**Net spin moments per atom for a set of crystals that contain vanadium**

The table lists the net spin moments per atom of 8 crystals that contain vanadium, calculated with AM05 in SIESTA 5.4.2. Before these calculations, the structures were relaxed with a different method, r2SCAN. Unlike the other columns, the mean atomic mass is not calculated but taken from the formula of each crystal.

```
crystal  structure  net moment per atom (μB)  mean atomic mass (u)
VSnO4         Cmmm                      0.17                 38.94
VSnO4      P-42_1m                      0.17                 38.94
TiV3O8        C222                      0.25                 27.39
HfV3O8        C2/m                      0.25                 38.28
VO2       P4_2/mnm                      0.33                 27.65
VO2         rutile                      0.33                 27.65
VInO3          R3c                      0.40                 42.75
V2O3          R-3c                      0.49                 29.98
```

Knowing the net spin moment per atom of a crystal in this table says little about its mean atomic mass.